## Crystals that contain scandium: calculated volume per atom and formation energy

For each of 11 crystals that contain scandium, the workflow calculated the volume per atom and formation energy with MACE-MPA-0, using MACE 0.3.16. The results are collected in the following table.

```
crystal    structure  volume per atom (Å³)  formation energy (eV/atom)
ScAl2B3N6       P31m                   8.8                     -0.9160
LaScAl2O6       Imm2                  10.5                     -3.3709
ScGaN2          R-3m                  10.6                     -0.9864
Sc3Ga2N5        Immm                  10.8                     -1.1801
ScInSi2O7         C2                  12.2                     -2.8644
ScInN2        P4/mmm                  12.3                     -0.8030
ScAgO3        P6_3cm                  12.7                     -1.7782
Sc5GaN6        P-6m2                  13.1                     -1.5875
Sc2CuAgO4      P-6m2                  13.7                     -2.4615
ScV        CsCl type                  19.5                      0.3549
Sc2CdS4       spinel                  22.8                     -1.5672
```

Looking at the volume per atom column, Sc2CdS4 stands at the top with 22.8 Å³, whereas ScAl2B3N6, at 8.8 Å³, has the smallest volume per atom of the table. Within this set of crystals, the formation energy does not depend on the volume per atom in any evident manner. A similar volume per atom, 10.5 Å³ for LaScAl2O6 and 10.6 Å³ for ScGaN2, does not lead to a similar formation energy here: the values are -3.3709 eV/atom and -0.9864 eV/atom. If the crystals that contain nitrogen are taken separately, their 5 values of volume per atom average 11.1 Å³, whereas the others average 15.2 Å³.

The calculations say nothing about whether each of these crystals can be made, and a number of them exist only on paper.